Calculations with PBEsol in FLEUR MaX-R8.1 give the densities of states near the Fermi level of the 17 crystals of two elements listed in the table below. A word on the structures: they were relaxed with r2SCAN before the calculations reported here. One column stands apart: the mean atomic mass is fixed by the formula and is not a result of the calculations.

```
crystal  structure  mean atomic mass (u)  DOS within 0.2 eV of the Fermi level (states/eV per atom)
LaH3         Fm-3m                    35                                                       0.09
TiSe2     P4_2/mnm                    69                                                       0.20
GaPt         P2_13                   132                                                       0.22
PdSn          Pnma                   113                                                       0.24
InAu5          R32                   183                                                       0.30
LiBi        P4/mmm                   108                                                       0.33
Al7Ir         Cmmm                    48                                                       0.33
Pd3Se2         R32                    95                                                       0.37
In3Au2       P-3m1                   148                                                       0.38
MoP        WC type                    63                                                       0.41
SiSn         I-4m2                    73                                                       0.41
SrIn     CsCl type                   101                                                       0.58
NbW           Cmme                   138                                                       0.65
Ti5Te4        I4/m                    83                                                       0.79
Pt4Mo         I4/m                   175                                                       0.93
Nb4Cu3      P6/mmm                    80                                                       0.93
Fe7Ru        Fm-3m                    61                                                       1.53
```

The highest density of states near the Fermi level in the table belongs to Fe7Ru (1.53 states/eV per atom), the lowest to LaH3 (0.09 states/eV per atom). If one sorts the table by density of states near the Fermi level, the mean atomic mass shows no clear pattern along the list.